## Calculated densities for crystals that contain aluminium

The table below lists the densities of 9 crystals that contain aluminium, which I calculated with r2SCAN in the unnamed code. The mean atomic mass did not need a calculation and simply followed from the chemical formula.

<table>
<tr><th>crystal</th><th>structure</th><th>density (g/cm³)</th><th>mean atomic mass (u)</th></tr>
<tr><td>GaAl3N4</td><td>P6_3mc</td><td>4.0</td><td>25.8</td></tr>
<tr><td>Ti6AlSiC4</td><td>P-6m2</td><td>4.4</td><td>32.5</td></tr>
<tr><td>Al5Cu</td><td>P2/m</td><td>3.6</td><td>33.1</td></tr>
<tr><td>Al3GaP4</td><td>Pm</td><td>2.8</td><td>34.3</td></tr>
<tr><td>LaAlO3</td><td>P3m1</td><td>5.2</td><td>42.8</td></tr>
<tr><td>Al3NiCuRh</td><td>Cmcm</td><td>6.5</td><td>51.0</td></tr>
<tr><td>CrAlWC</td><td>P6_3mc</td><td>9.4</td><td>68.7</td></tr>
<tr><td>Al2Ir</td><td>P-62m</td><td>9.4</td><td>82.1</td></tr>
<tr><td>Hf3AlN</td><td>Cmcm</td><td>11.5</td><td>115.3</td></tr>
</table>

There was a general tendency for a higher density to go with a higher mean atomic mass. GaAl3N4 and Al3GaP4 did not fit this. The density of GaAl3N4 was higher (4.0 g/cm³ against 2.8 g/cm³), but its mean atomic mass was lower, 25.8 u against 34.3 u.

Density is the mean atomic mass over the volume per atom. For Al3GaP4 the volume per atom was 20.5 Å³, against 10.6 Å³ for GaAl3N4, which was enough to make Al3GaP4 the less dense crystal even with its heavier atoms. Of all the crystals in the table, Hf3AlN came out with the highest density, 11.5 g/cm³, while Al3GaP4 came out with the lowest density, 2.8 g/cm³.